### Computed mean nearest-neighbour distance and maximum zone-centre phonon frequency without LO shift for crystals that contain iron

We consider 16 crystals that contain iron. Their mean nearest-neighbour distance and maximum zone-centre phonon frequency without LO shift were calculated at the PET-OMat-S level with UPET 0.3.1 and are listed in the table. Unlike the other columns, the mean atomic mass is fixed by the formula and was not calculated.

| crystal | mean nearest-neighbour distance (Å) | max. phonon at Γ, no LO shift (cm⁻¹) | mean atomic mass (u) |
|---|---|---|---|
| FeCoNi6 (Fm-3m) | 2.487 | 296 | 58 |
| FeCoB (Amm2) | 2.107 | 532 | 42 |
| Fe2NiPt (C2/m) | 2.559 | 248 | 91 |
| MnFe6 (C2/m) | 2.445 | 305 | 56 |
| LuFe2B2C (I4/mmm) | 1.857 | 1282 | 53 |
| FeNi2Pt3 (Pmmm) | 2.647 | 233 | 126 |
| FeCoPd2 (F-43m) | 2.619 | 206 | 82 |
| Nd2Fe3Ru3Si4 (P2/m) | 2.504 | 428 | 73 |
| Fe2CoNi5 (Pmmm) | 2.476 | 279 | 58 |
| MnFe2Co9 (P4/mmm) | 2.494 | 280 | 58 |
| MnFe2Ni8Pt (Pmm2) | 2.503 | 273 | 69 |
| Fe4Ni (I4/m) | 2.463 | 286 | 56 |
| HfFePd6 (P4/mmm) | 2.763 | 203 | 109 |
| Mn3FeCo12 (P4/mmm) | 2.432 | 292 | 58 |
| FeNiPdPt (R3m) | 2.559 | 275 | 104 |
| NbFeO4 (Cmmm) | 2.013 | 769 | 35 |

The maximum zone-centre phonon frequency without LO shift ranges from 203 cm⁻¹ for HfFePd6 to 1282 cm⁻¹ for LuFe2B2C. The mean nearest-neighbour distance and the maximum zone-centre phonon frequency without LO shift broadly move in opposite directions: a larger mean nearest-neighbour distance usually goes with a lower maximum zone-centre phonon frequency without LO shift. Nd2Fe3Ru3Si4 runs against this trend. Its mean nearest-neighbour distance is larger than that of Fe2CoNi5 (2.504 Å against 2.476 Å), yet its maximum zone-centre phonon frequency without LO shift is higher (428 cm⁻¹ against 279 cm⁻¹).